Here are calculated values for 16 crystals of space group Amm2, covering volume per atom, maximum atomic spin moment and formation energy, obtained with PBE+U using VASP. The mean atomic mass is included for reference and follows from the formula, not from any calculation.

| crystal | volume per atom (Å³) | max. spin moment of an atom (μB) | formation energy (eV/atom) | mean atomic mass (u) |
|---|---|---|---|---|
| SrEuNb4O12 | 14.4 | 6.68 | -3.17 | 44.62 |
| SrTa4V2O16 | 12.6 | 0.00 | -3.03 | 50.84 |
| Sr6V3FeO14 | 13.1 | 4.26 | -2.87 | 39.93 |
| V8Mn2O15F5 | 11.1 | 4.28 | -2.57 | 28.41 |
| RbCoF4 | 16.5 | 3.27 | -2.54 | 36.73 |
| Rb4MnCu3F12 | 14.7 | 4.55 | -2.52 | 40.77 |
| Na3TlNi4F12 | 12.6 | 1.83 | -2.50 | 36.80 |
| K4FeCu3F12 | 14.3 | 4.39 | -2.50 | 31.54 |
| Rb4FeCu3F12 | 15.2 | 4.41 | -2.48 | 40.82 |
| Na4FeCu3F12 | 13.5 | 4.39 | -2.38 | 28.32 |
| SrV6O16 | 11.7 | 0.00 | -2.34 | 28.23 |
| Cr2FeO5 | 11.5 | 4.32 | -1.98 | 29.98 |
| Gd5Ga2P | 26.1 | 7.07 | -0.66 | 119.58 |
| Ca3Gd2Co17Ge8 | 15.2 | 7.00 | -0.24 | 67.25 |
| Eu2Ag8As | 22.5 | 6.74 | -0.24 | 112.89 |
| Eu3Ga6Co7Ni2 | 15.8 | 6.72 | -0.22 | 78.01 |

On the whole, a larger maximum atomic spin moment goes along with a larger volume per atom in this set. The trend breaks for SrEuNb4O12 relative to RbCoF4, where a larger maximum atomic spin moment (6.68 μB rather than 3.27 μB) comes with a volume per atom that is smaller, namely 14.4 Å³ rather than 16.5 Å³. For SrEuNb4O12 and Eu2Ag8As the maximum atomic spin moment is practically the same (6.68 μB and 6.74 μB), whereas the volume per atom comes out at 14.4 Å³ and 22.5 Å³ respectively. Taking only the 4 crystals that contain vanadium, the average maximum atomic spin moment is 2.13 μB, compared with 5.11 μB for those that do not.